**Computed surface energy, work function and density of states near the Fermi level of films with (101) faces**

We report the surface energy, work function and density of states near the Fermi level of 16 films with (101) faces. All values were computed with r2SCAN in VASP.

| crystal | crystal structure | film | surface energy (J/m²) | work function (eV) | DOS within 0.2 eV of the Fermi level (states/eV per atom) |
|---|---|---|---|---|---|
| La2BiTe(101) | I4_1/amd | 11.6 Å | 0.758 | 3.197 | 0.432 |
| CuO(101) | P4_2/mmc | 12.6 Å | 0.819 | 5.478 | 0.583 |
| NiRuSi4(101) | P4/mmm | 6.4 Å | 1.204 | 5.137 | 0.378 |
| TiNiSi4(101) | P4/mmm | 9.5 Å | 1.473 | 5.085 | 0.397 |
| BaIr2B2(101) | I4/mmm | 3.7 Å | 1.484 | 4.293 | 0.474 |
| TiAu4(101) | I4/m | 10.1 Å | 1.530 | 5.061 | 0.578 |
| V5S4(101) | I4/m | 5.9 Å | 1.594 | 3.840 | 0.610 |
| ZrH(101) | P4_2/mmc | 10.8 Å | 1.628 | 3.910 | 0.662 |
| Hf2Ge(101) | I4/mcm | 10.2 Å | 2.143 | 3.510 | 0.560 |
| VMo4Si2Ge(101) | I4/mcm | 8.6 Å | 2.195 | 4.309 | 0.694 |
| Ti2Pd(101) | I4/mmm | 8.8 Å | 2.209 | 3.251 | 1.006 |
| V8Au(101) | I4/mmm | 11.6 Å | 2.674 | 3.736 | 1.168 |
| NiMo2(101) | I4/mcm | 3.7 Å | 2.723 | 4.437 | 1.189 |
| V8Pt(101) | I4/mmm | 11.4 Å | 2.836 | 3.761 | 1.037 |
| Ti4AlRu5(101) | P4/mmm | 6.0 Å | 3.063 | 3.557 | 0.447 |
| W2B(101) | I4/mcm | 5.4 Å | 3.496 | 4.235 | 0.676 |

We observe a positive trend between the density of states near the Fermi level and the surface energy. Exceptions may occur. The trend does not hold for ZrH(101) and Ti4AlRu5(101). ZrH(101) has a density of states near the Fermi level of 0.662 states/eV per atom, which is higher than the 0.447 states/eV per atom of Ti4AlRu5(101). Its surface energy of 1.628 J/m² is still lower than the 3.063 J/m² of Ti4AlRu5(101).